### Computed defect formation energy and maximum gap near the Fermi level across point defects in crystals that contain boron

The table lists defect formation energy and maximum gap near the Fermi level for 10 point defects in crystals that contain boron, all calculated with PBEsol in GPAW 26.7.0.

```
crystal    crystal structure                                     defect  defect formation energy (eV)  max. gap near the Fermi level (eV)
Mg3B2O6                 Pnnm                B vacancy, cell of 43 atoms                         10.65                                3.89
BN                  wurtzite           N interstitial, cell of 37 atoms                         11.35                                3.13
K3Na3B2S6                P-1  S vacancy (site 2 of 3), cell of 27 atoms                          3.82                                1.26
Al2B3N5                   Cm  N vacancy (site 5 of 5), cell of 29 atoms                          6.23                                1.13
B12AsP                   R3m  B vacancy (site 3 of 4), cell of 55 atoms                          5.05                                0.77
B6P                     R-3m  B vacancy (next to 6 B), cell of 27 atoms                          4.61                                0.72
BP                  wurtzite          P-on-B antisite, cell of 36 atoms                          4.38                                0.58
GaB2Sb2As               Imm2         Ga-on-B antisite, cell of 30 atoms                         -0.34                                0.43
GaBSbAs                  R3m               As vacancy, cell of 27 atoms                          2.41                                0.43
AlInBAs3                Imm2        Al-on-In antisite, cell of 30 atoms                         -0.71                                0.32
```

Where the maximum gap near the Fermi level is larger, the defect formation energy tends to be higher as well. The S vacancy in K3Na3B2S6 goes against this: its maximum gap near the Fermi level is larger than that of the B vacancy in B12AsP (1.26 eV against 0.77 eV), yet its defect formation energy of 3.82 eV is lower than the 5.05 eV of the B vacancy in B12AsP. Split by whether they contain arsenic: 4 crystals do, with a mean defect formation energy of 1.60 eV, and the rest average 6.84 eV. Note on defects: neutral, and energies for atoms swapped with the pure elements.